The table below lists the maximum atomic spin moment, band gap and ionisation energy of 6 single layers. All values were calculated with HSE06 in VASP. It should be mentioned that the crystal structures were taken from an earlier relaxation with r2SCAN+rVV10.

| crystal | max. spin moment of an atom (μB) | band gap (eV) | ionisation energy (eV) |
|---|---|---|---|
| CrSBr | 3.10 | 1.9 | 7.1 |
| MnPS3 | 4.50 | 2.0 | 6.3 |
| NiH2O2 | 1.73 | 3.0 | 4.2 |
| CrClO | 2.94 | 3.3 | 7.7 |
| CrCl3 | 3.00 | 4.0 | 8.5 |
| CoCl2 | 2.68 | 4.1 | 8.1 |

There is a general tendency for the ionisation energy to be higher where the band gap is larger. The trend does not hold for NiH2O2 and CrSBr. Although the band gap of NiH2O2 is larger (3.0 eV compared with 1.9 eV), its ionisation energy of 4.2 eV is lower than the 7.1 eV of CrSBr. Of the crystals in the table, CoCl2 has the largest band gap, 4.1 eV, and CrSBr has the smallest, 1.9 eV. It is useful to divide the table into two groups. For the 3 crystals that contain chlorine, the mean band gap is 3.8 eV. For the other crystals it is 2.3 eV.